Table of extinction coefficient at 193 nm, minimum direct gap, mean nearest-neighbour distance and extinction coefficient at 589 nm for crystals that contain germanium

The following 11 crystals that contain germanium were calculated with r2SCAN in VASP 6.6.1, and the table gives their extinction coefficient at 193 nm, minimum direct gap, mean nearest-neighbour distance and extinction coefficient at 589 nm.

| crystal | extinction coefficient at 193 nm | minimum direct gap (eV) | mean nearest-neighbour distance (Å) | extinction coefficient at 589 nm |
|---|---|---|---|---|
| Sc2Ge2O7 (C2/m) | 0.7 | 5.102 | 1.809 | 0.000 |
| TiGeO4 (I-4) | 0.7 | 4.954 | 1.752 | 0.000 |
| ZnGeO3 (R-3) | 0.3 | 3.280 | 1.899 | 0.000 |
| Zn4SiGeO8 (I-4) | 0.3 | 3.043 | 1.774 | 0.000 |
| GeO2 (Pbca) | 0.4 | 2.826 | 1.874 | 0.000 |
| GeSnO3 (cubic perovskite) | 1.5 | 2.737 | 2.171 | 0.000 |
| TiGeO3 (cubic perovskite) | 2.5 | 2.460 | 2.089 | 0.000 |
| HfGeO3 (cubic perovskite) | 1.7 | 2.162 | 2.201 | 0.021 |
| MgBe3Ge4P8 (C2) | 2.8 | 1.440 | 2.234 | 0.059 |
| ZnCu2GeS4 (I-4) | 1.4 | 1.034 | 2.273 | 0.990 |
| Ge3PbTe4 (R3m) | 1.9 | 0.985 | 2.850 | 2.670 |

Averaged over the 8 crystals that contain oxygen, the extinction coefficient at 193 nm is 1.0, against 2.0 for the remaining crystals. A larger minimum direct gap mostly goes with a lower extinction coefficient at 193 nm in this set. A counterexample is Sc2Ge2O7 against Zn4SiGeO8: its minimum direct gap is larger (5.102 eV against 3.043 eV), but its extinction coefficient at 193 nm of 0.7 is higher than the 0.3 of Zn4SiGeO8. It is not shown here that all of these crystals are obtainable. Several may exist only on paper.